# Formation energy, mean nearest-neighbour distance and band gap for crystals that contain sulfur

The values in the table are not measured but calculated: formation energy, mean nearest-neighbour distance and band gap for 15 crystals that contain sulfur, obtained with r2SCAN+D3(BJ) in the unnamed plane-wave code.

| crystal | formation energy (eV/atom) | mean nearest-neighbour distance (Å) | band gap (eV) |
|---|---|---|---|
| ThS3 (P2_1/m) | −1.848 | 2.4684 | 2.23 |
| NbSO (Pm) | −1.839 | 2.1780 | 0.00 |
| Hf2SeS3 (Cm) | −1.806 | 2.5580 | 1.17 |
| Hf3Se2S4 (C2/m) | −1.776 | 2.5595 | 1.07 |
| Mg6Se5S (R3) | −1.505 | 2.5112 | 3.50 |
| Zr2Se3S (P-3m1) | −1.473 | 2.6656 | 0.15 |
| TiSeS (P2/m) | −1.444 | 2.4594 | 0.00 |
| VMo3S8 (Imm2) | −1.063 | 2.3759 | 0.00 |
| Zn3CdS4 (Amm2) | −0.912 | 2.3353 | 2.38 |
| ReMo3S8 (Imm2) | −0.910 | 2.3887 | 0.00 |
| NbPtSe3S (P3m1) | −0.739 | 2.5149 | 0.00 |
| VPtSe3S (P3m1) | −0.658 | 2.4679 | 0.00 |
| GeSn3Se2S6 (P1) | −0.456 | 2.3510 | 2.11 |
| Ga2Se3S2 (Cm) | −0.451 | 2.3805 | 1.31 |
| Hg5Te2Se2S (R3m) | −0.193 | 2.6762 | 0.00 |

Knowing the band gap of a crystal here tells us little about its formation energy.